Mean nearest-neighbour distance, surface energy, band gap and electron affinity calculated for films with (010) faces that contain phosphorus

We calculated the mean nearest-neighbour distance, surface energy, band gap and electron affinity of 10 films with (010) faces that contain phosphorus with PBEsol in the unnamed plane-wave code. The table gives the values.

| crystal | crystal structure | film | mean nearest-neighbour distance (Å) | surface energy (J/m²) | band gap (eV) | electron affinity (eV) |
|---|---|---|---|---|---|---|
| Sr2ZnBiP(010) | P2_1/m | 8.9 Å | 2.58 | 0.78 | 0.74 | 3.2 |
| In5Sb2AsP2(010) | Cm | 4.4 Å | 2.57 | 0.44 | 1.44 | 3.6 |
| Ga5AsP4(010) | Cm | 5.8 Å | 2.35 | 0.89 | 0.26 | 5.1 |
| AlGa3P2N2(010) | Cm | 3.5 Å | 1.95 | 0.68 | 2.45 | 3.4 |
| AlIn2P3(010) | Imm2 | 12.2 Å | 2.42 | 0.71 | 1.23 | 4.1 |
| Ga3InSb2AsP(010) | Cm | 4.2 Å | 2.44 | 0.46 | 1.29 | 3.8 |
| Al3SbAsP(010) | Cm | 4.1 Å | 2.38 | 0.63 | 1.76 | 3.8 |
| AlGaIn3P5(010) | Cm | 4.0 Å | 2.36 | 0.63 | 1.85 | 3.7 |
| SbPO4(010) | P2_1/m | 18.2 Å | 1.65 | 0.18 | 3.61 | 3.2 |
| SrCaZn4P4(010) | C2/m | 8.0 Å | 2.47 | 0.81 | 1.25 | 2.8 |

SbPO4(010) gave the largest band gap of all the crystals listed (3.61 eV), and Ga5AsP4(010) gave the smallest band gap (0.26 eV). Crystals with a larger band gap mostly had a lower surface energy. Against this tendency, AlGa3P2N2(010) had a larger band gap than In5Sb2AsP2(010) (2.45 eV against 1.44 eV) but a surface energy that was higher (0.68 J/m² against 0.44 J/m²).